# Calculated density of states near the Fermi level, maximum shift of a host atom and outward shift of the neighbours of point defects in crystals that contain tantalum

For this exercise, 8 point defects in crystals that contain tantalum were calculated with PBEsol in Quantum ESPRESSO 7.5, and the table gives their density of states near the Fermi level, maximum shift of a host atom and outward shift of the neighbours.

```
crystal,crystal structure,defect,DOS within 0.4 eV of the Fermi level (states/eV per atom),max. shift of a host atom (Å),mean outward shift of neighbours (Å)
TaMoN2,P-6m2,"Mo vacancy, cell of 35 atoms",0.21,0.12,0.05
Ba2ZrTaO6,P4/mmm,"O vacancy (next to 2 Zr), cell of 29 atoms",0.25,0.13,-0.02
TiTaNbN3,Pmm2,"Ta-on-Ti antisite, cell of 24 atoms",0.36,0.03,0.01
Ta4C3,R3m,"Ta vacancy (site 4 of 4), cell of 27 atoms",0.39,0.09,0.04
TiTaWN3,P3m1,"N vacancy (next to 3 Ta and 3 W), cell of 23 atoms",0.47,0.03,-0.01
TaNbN,P3m1,"N vacancy, cell of 26 atoms",0.49,0.04,0.01
TaW6Mo,P2/m,"Ta vacancy, cell of 31 atoms",0.51,0.11,-0.05
TaWMo2N4,P3m1,"N vacancy (next to 1 Mo and 3 W), cell of 31 atoms",0.61,0.12,-0.07
```

The density of states near the Fermi level ranges from 0.21 states/eV per atom for the Mo vacancy in TaMoN2 up to 0.61 states/eV per atom for the N vacancy in TaWMo2N4. Crystals with a higher density of states near the Fermi level mostly have a smaller outward shift of the neighbours. A case that runs against it is the N vacancy in TaNbN, whose density of states near the Fermi level of 0.49 states/eV per atom exceeds the 0.25 states/eV per atom of the O vacancy in Ba2ZrTaO6, while its outward shift of the neighbours of 0.01 Å is larger than the value for the O vacancy in Ba2ZrTaO6, -0.02 Å.